Computed transverse speed of sound, elastic constant C33, minimum optical phonon frequency and elastic constant C13 for crystals that contain chlorine

Listed below are 10 crystals that contain chlorine together with their transverse speed of sound, elastic constant C33, minimum optical phonon frequency and elastic constant C13. These quantities were computed at the PBEsol level, and the unnamed code was used for all calculations.

| crystal | structure | transverse speed of sound (km/s) | C33 (GPa) | min. optical phonon at Γ (cm⁻¹) | C13 (GPa) |
|---|---|---|---|---|---|
| LaSc2S4Cl | P4/mmm | 2.34 | 77.2 | 41.82 | 38.26 |
| LaBi2ClO4 | P4/mmm | 1.94 | 85.5 | 51.08 | 30.72 |
| MgZr2As3Cl | P4/mmm | 2.94 | 193.9 | 47.66 | 28.24 |
| Ba5Br8Cl2 | P4/n | 1.57 | 23.4 | 39.75 | 18.56 |
| KMnAgCl6 | P312 | 1.29 | 13.4 | 14.80 | 10.27 |
| NbGaCl6 | R-3 | 1.49 | 20.7 | 37.03 | 7.07 |
| Cs4TiGeCl12 | R-3m | 1.34 | 21.1 | 27.17 | 6.55 |
| Cs4GeSnCl12 | R-3m | 1.32 | 20.6 | 26.57 | 6.20 |
| BaSrBiCl | P4/mmm | 1.73 | 80.7 | 11.52 | 6.09 |
| Rb3Cr2Cl9 | P6_3/mmc | 1.46 | 25.1 | 20.40 | 5.09 |

Crystals with a higher elastic constant C33 tend to have a higher transverse speed of sound as well. A deviation is observed for LaBi2ClO4 compared with LaSc2S4Cl. Its elastic constant C33 is higher (85.5 GPa against 77.2 GPa), but its transverse speed of sound (1.94 km/s) is lower than that of LaSc2S4Cl (2.34 km/s). The highest transverse speed of sound in the table is found for MgZr2As3Cl (2.94 km/s), and the lowest for KMnAgCl6 (1.29 km/s).